Values of mean nearest-neighbour distance, density and formation energy for 6 crystals that contain vanadium are given below. They were computed with UPET using PET-OMAD-S.

```
crystal	mean nearest-neighbour distance (Å)	density (g/cm³)	formation energy (eV/atom)
Ti5V (P-62m)	2.785	5.0	0.064
HfV2 (cubic Laves)	2.699	9.9	0.029
VPd (P4/mmm)	2.650	9.6	-0.219
V6SiGe (P-6m2)	2.580	6.5	-0.293
VMoSi4 (C2/m)	2.553	5.6	-0.575
Hf3VAlSi3 (Pm)	2.538	8.9	-0.642
```

The largest mean nearest-neighbour distance in the table is that of Ti5V (2.785 Å), the smallest that of Hf3VAlSi3 (2.538 Å). The order of the crystals by formation energy matches their order by mean nearest-neighbour distance in every position.